Crystals of two elements: shear moduli

Listed: shear moduli of 10 crystals of two elements, computed with PBEsol in Quantum ESPRESSO. The mean atomic mass is given by the chemical formula alone and was not calculated.

```
crystal   structure  mean atomic mass (u)  shear modulus (GPa)
SiC        wurtzite                 20.05               184.40
AgIr3    Cu3Au type                171.13               118.59
NiMo         P4/mmm                 77.32               101.10
Si3Ge           R3m                 39.22                59.51
ScTi           Pmma                 46.41                38.50
CuAu3    Cu3Au type                163.61                36.56
SiSn           Pmma                 73.40                31.90
LaAg      CsCl type                123.39                14.07
CuCl      rock salt                 49.50                10.18
Rb3W          Fm-3m                110.06                 3.69
```

Of all entries, SiC has the highest shear modulus (184.40 GPa) and Rb3W the lowest (3.69 GPa). Knowing the shear modulus of a crystal here says little about its mean atomic mass.